Comparing effective hole mass and band gap across crystals of four elements

Below, the table shows the effective hole mass and band gap of 10 crystals of four elements, as we calculate them with rSCAN in GPAW 26.7.0. The calculations use crystal structures that we relax beforehand with PBE. The formula of each crystal fixes its mean atomic mass, so this column is not a result of the calculations. Whether all of these crystals can be made is a question these calculations do not answer, and some of them exist only on paper.

```
crystal     structure  mean atomic mass (u)  hole mass (mₑ)  band gap (eV)
Y2HfTiO7           Cm                 46.92           1.592            4.7
Al2GaBN4           Pm                 23.82           0.681            4.1
CsKTeCl6        F-43m                 56.92           2.400            2.9
Cd2SeSO8         Amm2                 38.65           1.738            2.7
Li3PSe2S2        Fmm2                 34.23           1.483            2.1
TaCu3SeS3         R3m                 68.34           0.795            2.0
LiGaAsCl   I2_12_12_1                 46.76           0.760            1.4
CaSiGe2S5          Cm                 41.52           0.446            0.7
GaAuAsCl   I2_12_12_1                 94.27           0.349            0.6
GaTlTeSe           C2                120.17           0.627            0.3
```

The effective hole mass and the band gap mostly rise together: a larger effective hole mass usually comes with a larger band gap. The trend breaks for Li3PSe2S2 and Al2GaBN4. Although the effective hole mass of Li3PSe2S2 is larger (1.483 mₑ, compared with 0.681 mₑ for Al2GaBN4), the band gap of Li3PSe2S2 is smaller (2.1 eV, compared with 4.1 eV).

Likewise, CsKTeCl6 does not follow the tendency when we compare it with Y2HfTiO7. Its effective hole mass is larger, 2.400 mₑ against 1.592 mₑ, but its band gap is smaller, 2.9 eV against 4.7 eV. The mean effective hole mass is 0.604 mₑ for the 4 crystals that contain gallium, compared with 1.409 mₑ for the rest of the table.